**Calculated change in volume per atom and distance to the site's neighbours for point defects in crystals that contain germanium**

Each row is one of 9 point defects in crystals that contain germanium. The columns hold the change in volume per atom and distance to the site's neighbours. We calculated them in GPAW 26.7.0 with MS2.

| crystal | crystal structure | defect | change in volume (%) | mean distance to neighbours (Å) |
|---|---|---|---|---|
| PtGeO3 | Cc | 25% Ga | -0.70 | 2.019 |
| SiGe5 | P6_3mc | P-doped, cell of 36 atoms | -0.01 | 2.425 |
| Ge | P6_3/mmc | 3.12% P | 0.12 | 2.434 |
| SiGe3 | P3m1 | 16.7% As | 1.31 | 2.455 |
| Si4Ge7Sn | P3m1 | 25% P | -0.51 | 2.482 |
| CoGe | P2_13 | 25% Cu | 3.54 | 2.641 |
| Si3Ge4Sn | Amm2 | 25% Sb, +2.4% biaxial strain in the (001) plane | 3.27 | 2.665 |
| Si2GeSn | P3m1 | 25% In | 4.54 | 2.748 |
| TiGe2 | Fddd | 25% Ta | 0.20 | 2.776 |

Crystals with a larger change in volume per atom tend to have a larger distance to the site's neighbours as well. Compare CoGe with 25% Cu with TiGe2 with 25% Ta. The change in volume per atom is 3.54 % for CoGe with 25% Cu and 0.20 % for TiGe2 with 25% Ta. By the tendency, you would expect the opposite of what we find: the distance to the site's neighbours of CoGe with 25% Cu is smaller, 2.641 Å against 2.776 Å. The mean change in volume per atom is 2.43 % for the 3 crystals that contain tin. It is 0.74 % for all the others. Si2GeSn with 25% In has the largest change in volume per atom in the table, at 4.54 %. PtGeO3 with 25% Ga has the smallest change in volume per atom, at -0.70 %.